We calculated the density and volume per atom of 6 crystals that contain antimony with PBEsol, using Quantum ESPRESSO, and collect the results here. Unlike the other columns, the mean atomic mass is taken from the formula rather than calculated.

\begin{tabular}{lrrrr}
\hline
crystal & structure & mean atomic mass (u) & density (g/cm³) & volume per atom (Å³) \\
\hline
InSb & Pmmn & 118 & 7.35 & 26.7 \\
Al3GaSb2As2 & Pm & 68 & 4.39 & 25.7 \\
NaAg4Sb2 & R-3m & 100 & 7.58 & 21.9 \\
Ga2BSbAs2 & I-4m2 & 70 & 5.54 & 21.1 \\
SbNO & Cc & 51 & 4.17 & 20.1 \\
Ag3Au3Sb2 & R3m & 145 & 12.66 & 19.0 \\
\hline
\end{tabular}

In this table, InSb has the largest volume per atom, at 26.7 Å³, and Ag3Au3Sb2 the smallest, at 19.0 Å³. In this table there is no clear relation between the density and the volume per atom. A useful relation: density equals mean atomic mass over volume per atom. Taking the mass in u and the volume in Å³, one multiplies by 1.6605 to obtain g/cm³.